# Crystals that contain osmium: minimum direct gaps

For 7 crystals that contain osmium, we calculated the minimum direct gaps with PBE, using VASP, and collect the results here. Unlike the other columns, the mean atomic mass follows directly from the formula.

```
crystal                mean atomic mass (u)  minimum direct gap (eV)
OsTeSe (Pmn2_1)                      132.27                     0.90
OsGe (P2_13)                         131.43                     0.36
TiOsTe (half-Heusler)                121.90                     0.41
Os4Si3Ge (R3)                        114.73                     0.51
OsAs2 (Pnnm)                         113.36                     0.91
OsSi (P2_13)                         109.16                     0.55
Na2OsO4 (P-62m)                       42.89                     0.30
```

Within this set, mean atomic mass and minimum direct gap appear unrelated. In this set, the minimum direct gap is largest for OsAs2 (0.91 eV) and smallest for Na2OsO4 (0.30 eV).